# Computed band gap, effective electron mass and mean nearest-neighbour distance for a set of crystals that contain sodium

For 12 crystals that contain sodium, the band gap, effective electron mass and mean nearest-neighbour distance were computed with PBEsol using Quantum ESPRESSO 7.5, and the results are collected in the following table. No calculation is involved in the mean atomic mass, which is determined by the formula.

<table>
<tr><th>crystal</th><th>band gap (eV)</th><th>electron mass (mₑ)</th><th>mean atomic mass (u)</th><th>mean nearest-neighbour distance (Å)</th></tr>
<tr><td>NaLi2AgH8N4 (C2)</td><td>2.186</td><td>0.56</td><td>13</td><td>1.31</td></tr>
<tr><td>Na2GaH4ClO4 (P4/nmm)</td><td>4.119</td><td>0.44</td><td>18</td><td>1.40</td></tr>
<tr><td>NaLiS (P4/nmm)</td><td>3.090</td><td>0.31</td><td>21</td><td>2.56</td></tr>
<tr><td>NaPF6 (R-3)</td><td>7.346</td><td>0.67</td><td>21</td><td>1.72</td></tr>
<tr><td>NaZnSiHO4 (P2_12_12_1)</td><td>3.495</td><td>0.44</td><td>23</td><td>1.60</td></tr>
<tr><td>Na4SiGeO6 (Cm)</td><td>3.341</td><td>0.45</td><td>24</td><td>1.88</td></tr>
<tr><td>Na8SeS3 (Pm-3m)</td><td>2.275</td><td>0.27</td><td>30</td><td>2.84</td></tr>
<tr><td>NaSbO3 (R-3)</td><td>2.776</td><td>0.39</td><td>39</td><td>2.07</td></tr>
<tr><td>NaCaHfNbO6 (F-43m)</td><td>2.546</td><td>0.49</td><td>43</td><td>2.15</td></tr>
<tr><td>NaInCl4 (R-3m)</td><td>1.742</td><td>0.43</td><td>47</td><td>2.65</td></tr>
<tr><td>Na3Sb (Fm-3m)</td><td>0.489</td><td>0.05</td><td>48</td><td>3.22</td></tr>
<tr><td>NaSbSeO (R3m)</td><td>1.284</td><td>0.30</td><td>60</td><td>2.55</td></tr>
</table>

An inverse relation between mean nearest-neighbour distance and effective electron mass is observed: a larger mean nearest-neighbour distance mostly goes with a smaller effective electron mass. Compare NaCaHfNbO6 and Na2GaH4ClO4: the mean nearest-neighbour distance is larger for NaCaHfNbO6 (2.15 Å against 1.40 Å), whereas the effective electron mass of NaCaHfNbO6 is larger (0.49 mₑ against 0.44 mₑ). This does not follow the tendency. The smallest mean nearest-neighbour distance was calculated for NaLi2AgH8N4, 1.31 Å, whereas Na3Sb reaches the largest mean nearest-neighbour distance in the set, 3.22 Å.